The volume per atom, effective electron mass and static permittivity of 10 crystals that contain fluorine were computed at the PBE level with Quantum ESPRESSO. The table below collects the results.

| crystal | structure | volume per atom (Å³) | electron mass (mₑ) | static relative permittivity |
|---|---|---|---|---|
| NaBF4 | Cmcm | 12.863 | 0.6 | 4.91 |
| AgBF4 | Cmcm | 14.630 | 0.7 | 6.14 |
| K2SiF6 | Fm-3m | 15.677 | 0.6 | 6.25 |
| RbKMg2F6 | Fm-3m | 13.704 | 0.5 | 6.98 |
| K2NaAlF6 | Fm-3m | 14.134 | 0.5 | 7.49 |
| K2MgZnF6 | Fm-3m | 13.628 | 0.5 | 8.36 |
| ZnF2 | Pbcn | 11.926 | 0.4 | 8.74 |
| Sr3CdF8 | Pm-3m | 15.976 | 0.6 | 8.93 |
| MgF2 | fluorite | 10.408 | 0.5 | 11.08 |
| CsRbCd2F6 | Fm-3m | 18.606 | 0.4 | 13.74 |

Static permittivity and effective electron mass tended to move in opposite directions: where the static permittivity was higher, the effective electron mass was mostly smaller. One exception was Sr3CdF8: its static permittivity was higher than that of RbKMg2F6 (8.93 against 6.98), yet its effective electron mass was larger (0.6 mₑ against 0.5 mₑ). The highest static permittivity was found for CsRbCd2F6, at 13.74. The lowest static permittivity belonged to NaBF4, at 4.91.